Computed band gap and effective hole mass for crystals that contain selenium

The table below lists the band gap and effective hole mass of 6 crystals that contain selenium, as calculated with PBE+D3(BJ) in VASP. The mean atomic mass is given by the composition and is therefore independent of the calculations reported here.

| crystal | structure | band gap (eV) | mean atomic mass (u) | hole mass (mₑ) |
|---|---|---|---|---|
| ScSb3Te5Se | Pm | 0.4 | 112.72 | 0.13 |
| Ga7InSe8 | P3m1 | 0.6 | 77.17 | 0.19 |
| ZrHf2Se2S4 | P3m1 | 0.4 | 81.60 | 0.30 |
| Al4In4Se5S3 | Pm | 1.1 | 66.14 | 0.34 |
| ZrSn2SeS5 | P3m1 | 0.6 | 63.10 | 0.63 |
| Mo4TeSe2S5 | Pm | 0.5 | 69.14 | 0.90 |

Crystals with a larger band gap tend to have a lower mean atomic mass, although the relation is not strict. One departure from the trend concerns Ga7InSe8 and Mo4TeSe2S5. With a band gap of 0.6 eV, Ga7InSe8 lies above Mo4TeSe2S5 at 0.5 eV, but its mean atomic mass, 77.17 u, is higher than that of Mo4TeSe2S5, 69.14 u.